## Fermi velocity and volume per atom of crystals of two elements

r2SCAN calculations performed in the unnamed plane-wave code provide the Fermi velocity and volume per atom of the 10 crystals of two elements collected here.

| crystal | structure | mean Fermi velocity (×10⁵ m/s) | volume per atom (Å³) |
|---|---|---|---|
| ThPt | Cmcm | 5.82 | 24.67 |
| Si2Sn | antifluorite | 11.88 | 23.01 |
| TiTe | NiAs type | 2.11 | 21.34 |
| ThSi2 | P6/mmm | 6.49 | 20.41 |
| Hg2C | antifluorite | 4.89 | 18.01 |
| GdIr3 | Cu3Au type | 4.44 | 16.61 |
| Ta2V | I4/mmm | 4.11 | 16.51 |
| ZnAl | Fd-3m | 13.61 | 15.81 |
| TaCu | WC type | 5.01 | 15.23 |
| PtRu3 | Pmmm | 4.87 | 13.94 |

Neither a rising nor a falling trend of the volume per atom with the Fermi velocity can be identified in these data. With 24.67 Å³, ThPt has the largest volume per atom of all entries, whereas the volume per atom of PtRu3, 13.94 Å³, is the smallest.